Calculated values of the maximum shift of a host atom, defect formation energy and outward shift of the neighbours are reported here for 9 phosphorus vacancies in crystals that contain phosphorus. All calculations used PET-OMat-S+D3(BJ) as implemented in UPET 0.3.1.

```
crystal,crystal structure,defect,max. shift of a host atom (Å),defect formation energy (eV),mean outward shift of neighbours (Å)
Ga3AsP2,Cm,"P vacancy (site 3 of 4), cell of 23 atoms",0.453,3.29,-0.15
GaP,zinc blende,"P vacancy, cell of 31 atoms",0.186,3.27,-0.19
AlP,Pa-3,"P vacancy, cell of 31 atoms",0.523,2.27,-0.15
TaNbP2,Imm2,"P vacancy (next to 4 Nb and 2 Ta), −2% biaxial strain in the (001) plane, cell of 35 atoms",0.039,4.45,-0.02
Al4SbAs2P,Pmm2,"P vacancy, cell of 31 atoms",0.410,3.82,-0.20
GaIn4P5,R3m,"P vacancy (site 1 of 5), cell of 29 atoms",0.264,2.04,-0.25
In2SbP,P3m1,"P vacancy, cell of 35 atoms",1.431,1.68,-0.35
BP,I-4m2,"P vacancy, +1.6% biaxial strain in the (001) plane, cell of 31 atoms",0.100,6.06,0.09
Ga5As3P2,Imm2,"P vacancy, cell of 29 atoms",0.537,3.11,-0.21
```

The outward shift of the neighbours ranges from −0.35 Å for the P vacancy in In2SbP to 0.09 Å for the P vacancy in BP. Defect formation energy and outward shift of the neighbours broadly go together in this set, with a higher defect formation energy usually matched by a larger outward shift of the neighbours. The tendency does not hold for the P vacancy in Al4SbAs2P and the P vacancy in AlP. Although the P vacancy in Al4SbAs2P has a higher defect formation energy (3.82 eV, against 2.27 eV for the P vacancy in AlP), its outward shift of the neighbours of −0.20 Å is smaller than the −0.15 Å of the P vacancy in AlP.

Each defect is taken to be neutral, and the reference for exchanged atoms is the pure elements.